# Crystals that contain aluminium, computed formation energy, mean nearest-neighbour distance and band gap

Below are formation energy, mean nearest-neighbour distance and band gap of 10 crystals that contain aluminium. The values come from LDA+SOC calculations run in the unnamed code.

| crystal | formation energy (eV/atom) | mean nearest-neighbour distance (Å) | band gap (eV) |
|---|---|---|---|
| AlCu3 (Cu3Au type) | −0.199 | 2.5381 | 0.0 |
| AlPd3 (I4/mcm) | −0.667 | 2.5278 | 0.0 |
| ThAl2 (P6/mmm) | −0.425 | 2.7578 | 0.0 |
| Zn3Al (Cu3Au type) | 0.030 | 2.7163 | 0.0 |
| AlPt3 (I4/mcm) | −0.688 | 2.6082 | 0.0 |
| Al4TeSe2S (P3m1) | −0.619 | 2.4539 | 0.2 |
| Al4SbAs3 (P-43m) | −0.365 | 2.4757 | 0.5 |
| Al2TeSe (P-6m2) | −0.469 | 2.5304 | 0.6 |
| Al2SeS (P-6m2) | −0.811 | 2.3636 | 1.0 |
| Al2AsP (P3m1) | −0.528 | 2.3773 | 1.5 |

At the top of the mean nearest-neighbour distance range is ThAl2 with 2.7578 Å. At the bottom is Al2SeS with 2.3636 Å. As a rule, the band gap is smaller in crystals whose mean nearest-neighbour distance is larger. An exception: Al2TeSe has a larger mean nearest-neighbour distance than Al4TeSe2S (2.5304 Å, 2.4539 Å), while its band gap of 0.6 eV is larger than the 0.2 eV of Al4TeSe2S.